In the table below, 6 cadmium-doped crystals are listed together with their distance to the site's neighbours, gap between filled and empty levels, substitution energy and change in volume per atom, which were calculated with r2SCAN using the unnamed plane-wave code.

```
crystal,crystal structure,defect,mean distance to neighbours (Å),gap between filled and empty levels (eV),substitution energy (eV),change in volume (%)
Zn2GaNO2,Cmc2_1,"Cd-doped, cell of 36 atoms",2.16,0.17,3.945,2.08
MgGa2SiN4,I-42m,"Cd-doped, cell of 40 atoms",2.18,0.06,3.914,1.94
MgGaInO4,R3m,"Cd-doped, cell of 28 atoms",2.27,0.00,3.215,0.73
Ga2S3,P6_1,"Cd-doped, cell of 30 atoms",2.53,0.75,1.224,1.82
GaCuHg2Se4,I-42m,"Cd-doped, cell of 32 atoms",2.65,0.00,-0.977,-0.12
In7Sb3As4,C2,"Cd-doped, cell of 28 atoms",2.69,0.00,0.727,-0.54
```

Crystals with a larger gap between filled and empty levels mostly have a larger change in volume per atom as well. An exception is found in Cd-doped Ga2S3 and Cd-doped Zn2GaNO2: Cd-doped Ga2S3 has the larger gap between filled and empty levels of the two (0.75 eV against 0.17 eV), yet its change in volume per atom is smaller than that of Cd-doped Zn2GaNO2 (1.82 % against 2.08 %). The defects are neutral, and their energies refer to atoms exchanged with the pure elements.